### Density of states near the Fermi level and formation energy for a set of crystals of space group C2/m

Listed here are 7 crystals of space group C2/m together with their density of states near the Fermi level and formation energy, each obtained from an r2SCAN calculation in GPAW.

| crystal | DOS within 0.2 eV of the Fermi level (states/eV per atom) | formation energy (eV/atom) |
|---|---|---|
| Cu3SbTe4 | 0.392 | 0.00 |
| Ta3Al2C5 | 0.164 | -0.36 |
| Ta3V2C5 | 0.457 | -0.63 |
| Ta3NbC4 | 0.326 | -0.73 |
| Zr2HfMoN4 | 0.171 | -1.57 |
| VMoSi4 | 0.334 | -0.42 |
| Au3BiTe4 | 0.309 | -0.10 |

At 0.00 eV/atom, the formation energy of Cu3SbTe4 is the highest listed here. The lowest value, -1.57 eV/atom, is that of Zr2HfMoN4. No clear connection between the density of states near the Fermi level and the formation energy can be seen among these crystals.